Using VASP 6.6.1 with LDA, density of states near the Fermi level and lattice parameter b were computed for 14 crystals of space group Pmm2 that contain silver, and these values make up the table below.

```
crystal    DOS within 0.2 eV of the Fermi level (states/eV per atom)  b (Å)
Al2Cu3Ag3                                                        0.3   5.43
AgIrWMo                                                          0.7   4.44
In2Cu3Ag3                                                        0.3   5.64
Cu3Ag3Sn2                                                        0.3   5.71
Ag3Au3Sn2                                                        0.3   5.87
Cu3Ag3Pb2                                                        0.3   5.77
TaAgIrMo                                                         0.7   4.48
NbAgIrMo                                                         0.8   4.50
TiAgIrMo                                                         0.9   4.44
NiAg5Sn2                                                         0.3   5.71
AgPtMo2                                                          0.6   4.49
Ni3Ag3Sn2                                                        0.6   5.62
Ag3Pd3Sn2                                                        0.4   5.77
Ag3Au                                                            0.2   4.67
```

Both TiAgIrMo and AgPtMo2 have close values of lattice parameter b (4.44 Å and 4.49 Å), yet TiAgIrMo has a density of states near the Fermi level of 0.9 states/eV per atom and AgPtMo2 one of 0.6 states/eV per atom. As a rule, though not without exceptions, a larger lattice parameter b goes with a lower density of states near the Fermi level in this table. Ag3Pd3Sn2 runs against this trend. Its lattice parameter b is larger than that of Ag3Au (5.77 Å against 4.67 Å), yet its density of states near the Fermi level is higher (0.4 states/eV per atom against 0.2 states/eV per atom). The 5 crystals that contain molybdenum have a mean lattice parameter b of 4.47 Å. The others average 5.58 Å. Calculations of this kind do not show whether all of these crystals can be made, and some of them exist only on paper.